We calculated the lattice parameter a, maximum zone-centre phonon frequency without LO shift and electronic permittivity of 6 crystals of space group Fddd at the r2SCAN level with the unnamed code. The values are listed in the table below.

```
crystal,a (Å),"max. phonon at Γ, no LO shift (cm⁻¹)",electronic relative permittivity
K2Ag2GeSe4,6.67,284,5.62
K2Au2GeSe4,6.43,284,5.64
K2Na2GeSe4,7.29,288,4.00
K2Li2GeSe4,6.56,404,4.63
Na2SO4,5.86,1150,2.19
Li2SO4,5.59,1167,2.43
```

The electronic permittivity ranges from 2.19 for Na2SO4 to 5.64 for K2Au2GeSe4. There is a general tendency for the maximum zone-centre phonon frequency without LO shift to decrease as the electronic permittivity increases. The trend does not hold for K2Li2GeSe4 and K2Na2GeSe4. The electronic permittivity is higher for K2Li2GeSe4 (4.63) than for K2Na2GeSe4 (4.00), but the maximum zone-centre phonon frequency without LO shift of K2Li2GeSe4, 404 cm⁻¹, is higher than the 288 cm⁻¹ of K2Na2GeSe4.